For 10 crystals that contain germanium, the density of states near the Fermi level and mean nearest-neighbour distance were calculated with TM, using VASP 6.6.1, and are collected in the table that follows.

<table>
<tr><th>crystal</th><th>DOS within 0.2 eV of the Fermi level (states/eV per atom)</th><th>mean nearest-neighbour distance (Å)</th></tr>
<tr><td>Ge3C (P3m1)</td><td>0.193</td><td>2.116</td></tr>
<tr><td>CaCu2Ge2 (I4/mmm)</td><td>0.308</td><td>2.560</td></tr>
<tr><td>TiGe (NiAs type)</td><td>0.502</td><td>2.605</td></tr>
<tr><td>Ti6Si2Ge (P-62m)</td><td>0.591</td><td>2.584</td></tr>
<tr><td>W6Si2Ge (P-62m)</td><td>0.583</td><td>2.578</td></tr>
<tr><td>CaNi2Ge2 (I4/mmm)</td><td>0.635</td><td>2.496</td></tr>
<tr><td>TiSiGe (F222)</td><td>0.366</td><td>2.567</td></tr>
<tr><td>CaCo2Ge2 (I4/mmm)</td><td>0.405</td><td>2.464</td></tr>
<tr><td>CaAg2Ge2 (I4/mmm)</td><td>0.293</td><td>2.653</td></tr>
<tr><td>MoSiGe (F222)</td><td>0.298</td><td>2.586</td></tr>
</table>

Among these crystals, CaNi2Ge2 has the highest density of states near the Fermi level and Ge3C the lowest. No clear tendency links the mean nearest-neighbour distance with the density of states near the Fermi level in this set of crystals.